Below you'll find net spin moment per atom outside the frozen 4f shells, volume per atom and formation energy for 9 crystals that contain europium. These are calculated values (PBE+U, run in VASP).

| crystal | net moment per atom, without frozen 4f (μB) | volume per atom (Å³) | formation energy (eV/atom) |
|---|---|---|---|
| Nd4Eu3Hg3 (P6_3mc) | 2.2 | 34.4 | −0.289 |
| EuTmCo12As7 (P-6) | 0.1 | 13.6 | −0.405 |
| Sm2Eu3Sn3 (P6_3/mcm) | 2.8 | 34.0 | −0.632 |
| Nd4EuCo10As10 (I4/mmm) | 0.6 | 16.9 | −0.704 |
| Nd2EuPd5Sn5 (C2/m) | 0.5 | 22.5 | −0.748 |
| PrEuCuS3 (Pnma) | 1.2 | 22.0 | −1.899 |
| Pr2EuS4 (I-42d) | 1.0 | 23.6 | −2.372 |
| Nd2EuS4 (I-42d) | 1.0 | 23.2 | −2.373 |
| EuEr2S4 (Pnma) | 1.0 | 24.1 | −2.411 |

Of all the crystals listed, Sm2Eu3Sn3 has the largest net spin moment per atom outside the frozen 4f shells and EuTmCo12As7 the smallest net spin moment per atom outside the frozen 4f shells: 2.8 μB and 0.1 μB, respectively. As a rule, a larger volume per atom goes along with a larger net spin moment per atom outside the frozen 4f shells in this table, though it doesn't hold for every pair. Pr2EuS4 doesn't fit that tendency. Its volume per atom is larger than that of PrEuCuS3 (23.6 Å³ against 22.0 Å³), yet its net spin moment per atom outside the frozen 4f shells is smaller (1.0 μB against 1.2 μB).